Below are 14 crystals that contain silicon with their elastic constant C11, elastic constant C12, Young's modulus and elastic constant C44. Each value was computed in MACE 0.3.16 at the MACE-MPA-0 level.

```
crystal                C11 (GPa)  C12 (GPa)  Young's modulus (GPa)  C44 (GPa)
HgSiAsN (P3m1)             137.2         66                     49       4.75
GdScSi4 (I-4m2)            106.5         66                     61      11.14
Na2MgSi2O6 (R-3)           136.7         32                     81      19.41
LaMgSi (I4_1md)             95.5         35                     82      31.87
Ni3IrSi8 (R-3m)            207.2        133                    117      45.33
Ni2Si (antifluorite)       216.9        125                    135      52.86
Co2Ni3Si10 (R-3m)          272.0        139                    162      53.29
Si7C (P-43m)               112.8         66                    101      55.04
ThGaSi (I-4m2)             160.7         94                    150      66.88
CoNiRuSi6 (I4mm)           225.0        118                    108      70.69
TiNiSi (half-Heusler)      221.0        103                    182      79.65
RuWSi (half-Heusler)       353.8        226                    215      90.57
CoSi2 (fluorite)           240.9        170                    194     117.61
Ti3Ni3Si2Ge (P-6)          238.6        105                    205     119.62
```

The Young's modulus is highest for RuWSi and lowest for HgSiAsN. The two values are 215 GPa and 49 GPa. In most cases, where the Young's modulus is higher, the elastic constant C44 is higher. Not all pairs follow the trend. Co2Ni3Si10 has a higher Young's modulus than CoNiRuSi6 (162 GPa vs. 108 GPa). Its elastic constant C44 is lower, though: 53.29 GPa vs. 70.69 GPa.